For 9 tellurium-doped crystals that contain phosphorus, distance to the site's neighbours and change in volume per atom were calculated with PBEsol using GPAW 26.7.0. The results are given below.

```
crystal	crystal structure	defect	mean distance to neighbours (Å)	change in volume (%)
InBP2	R3m	Te-doped, cell of 28 atoms	2.250	2.1
Zn2PBr	P3m1	Te-doped, cell of 36 atoms	2.599	2.4
K3Li3AsP	R3m	Te-doped, cell of 32 atoms	2.653	2.4
Al2AsP	P-4m2	Te-doped, cell of 32 atoms	2.694	1.1
Al3SbAsP	P3m1	Te-doped, +2.4% biaxial strain in the (0001) plane, cell of 24 atoms	2.712	-0.7
In6SbAs2P3	P3m1	Te-doped, cell of 36 atoms	2.870	2.0
In3SbAsP	Imm2	Te-doped, cell of 30 atoms	2.872	0.9
In3SbP2	P3m1	Te-doped, +2% biaxial strain in the (0001) plane, cell of 24 atoms	2.879	0.4
Na4PBr	R-3m	Te-doped, cell of 24 atoms	3.131	-0.5
```

- Distance to the site's neighbours and change in volume per atom tend to move in opposite directions in this table.
- The tendency does not hold for Te-doped In3SbAsP compared with Te-doped Al3SbAsP. Although the distance to the site's neighbours of Te-doped In3SbAsP is larger (2.872 Å against 2.712 Å), its change in volume per atom, 0.9 %, is larger than the -0.7 % of Te-doped Al3SbAsP.
- A close match in distance to the site's neighbours between Te-doped In6SbAs2P3 and Te-doped In3SbP2 (2.870 Å, 2.879 Å) is accompanied by a clear difference in change in volume per atom (2.0 %, 0.4 %).
- The largest distance to the site's neighbours in the table belongs to Te-doped Na4PBr (3.131 Å), the smallest to Te-doped InBP2 (2.250 Å).